# Crystals that contain hydrogen compared by band gap and effective electron mass

We take 7 crystals that contain hydrogen and compare their band gap and effective electron mass, calculated with MS2 using GPAW.

| crystal | band gap (eV) | electron mass (mₑ) |
|---|---|---|
| Na4H3I (Pm-3m) | 3.43 | 0.52 |
| Na2HI (P4/mmm) | 3.39 | 0.44 |
| Na4HI3 (Pm-3m) | 3.59 | 0.44 |
| NaH (rock salt) | 4.32 | 0.48 |
| Na3LiH4 (Pm-3m) | 4.02 | 0.63 |
| SrGaSiH (P3m1) | 0.75 | 0.28 |
| SrAlGeH (P3m1) | 0.93 | 0.33 |

As the effective electron mass goes up, the band gap mostly goes up with it. Take Na4H3I and Na4HI3: the effective electron mass is larger for Na4H3I (0.52 mₑ against 0.44 mₑ), but the band gap is smaller (3.43 eV against 3.59 eV). The band gap spans from SrGaSiH, at 0.75 eV, to NaH, at 4.32 eV.